## Table of mean nearest-neighbour distance, work function, surface energy and density of states near the Fermi level for films that contain silicon

This table covers 13 films that contain silicon. It gives their mean nearest-neighbour distance, work function, surface energy and density of states near the Fermi level, calculated with LDA. The program was GPAW.

\begin{tabular}{lrrrrrr}
\hline
crystal & crystal structure & film & mean nearest-neighbour distance (Å) & work function (eV) & surface energy (J/m²) & DOS within 0.2 eV of the Fermi level (states/eV per atom) \\
\hline
MoSi2(001) & I4/mmm & 3.9 Å & 2.4628 & 4.5 & 2.6 & 1.12 \\
NbNiSi(110) & half-Heusler & 3.9 Å & 2.3264 & 4.6 & 2.4 & 1.29 \\
TiTaSi2Ge2(110) & F222 & 6.3 Å & 2.4501 & 4.8 & 2.0 & 0.56 \\
NiPdSi2(010) & Pmn2\_1 & 16.0 Å & 2.3117 & 5.0 & 2.1 & 0.38 \\
HfSi(001) & Pnma & 7.8 Å & 2.5169 & 4.3 & 2.7 & 0.79 \\
Ni2SiGe(010) & P2\_1/m & 8.4 Å & 2.2454 & 5.0 & 2.1 & 0.39 \\
TaSiGe(010) & Fdd2 & 6.5 Å & 2.6027 & 4.5 & 2.3 & 0.71 \\
Si3Ge2C(11-20) & P3m1 & 7.2 Å & 2.1248 & 4.9 & 0.8 & 0.22 \\
ZrTiSi3Ge(100) & C2 & 6.5 Å & 2.5314 & 4.3 & 1.9 & 0.58 \\
Si4GeC(010) & Imm2 & 5.4 Å & 2.1164 & 5.0 & 1.5 & 0.45 \\
MoSiGe(100) & Pmn2\_1 & 5.0 Å & 2.4854 & 4.9 & 2.3 & 0.61 \\
NiPdSiGe(010) & Pmn2\_1 & 5.5 Å & 2.3234 & 5.0 & 1.7 & 0.59 \\
WSiGe(001) & Cmcm & 6.9 Å & 2.5208 & 4.6 & 2.2 & 0.66 \\
\hline
\end{tabular}

TaSiGe(010) has the largest mean nearest-neighbour distance in the table, 2.6027 Å. Si4GeC(010) has the smallest mean nearest-neighbour distance, 2.1164 Å. There is a negative tendency. Where the work function is larger, the mean nearest-neighbour distance is mostly smaller.

An exception: MoSiGe(100) has a larger work function than NbNiSi(110) (4.9 eV against 4.6 eV). Its mean nearest-neighbour distance is larger all the same (2.4854 Å against 2.3264 Å). Likewise, the work function of NiPdSiGe(010), 5.0 eV, is larger than that of Si3Ge2C(11-20), 4.9 eV. The mean nearest-neighbour distance of NiPdSiGe(010) is larger, however: 2.3234 Å compared with 2.1248 Å.